Calculated maximum zone-centre phonon frequency without LO shift, effective hole mass and elastic constant C44 of crystals that contain indium

This table holds calculated maximum zone-centre phonon frequency without LO shift, effective hole mass and elastic constant C44 for 6 crystals that contain indium, obtained with PBEsol+D3(BJ) in SIESTA 5.4.2.

```
crystal    structure  max. phonon at Γ, no LO shift (cm⁻¹)  hole mass (mₑ)  C44 (GPa)
In3BP4         P-43m                                579.68            0.46       53.0
InP      zinc blende                                310.55            0.13       42.4
AlIn5P6         P3m1                                441.89            0.22       26.9
GaInS2           R3m                                338.51            0.27       18.9
GaInSe2          R3m                                275.54            0.10       16.4
In2SeS           R3m                                274.85            0.15       14.4
```

In3BP4 had the largest effective hole mass, 0.46 mₑ, and GaInSe2 the smallest, 0.10 mₑ. Where the effective hole mass was larger, the maximum zone-centre phonon frequency without LO shift was usually higher too. A counterexample was GaInS2 compared with AlIn5P6. Its effective hole mass of 0.27 mₑ exceeded the 0.22 mₑ of AlIn5P6, but its maximum zone-centre phonon frequency without LO shift of 338.51 cm⁻¹ was lower than the 441.89 cm⁻¹ of AlIn5P6.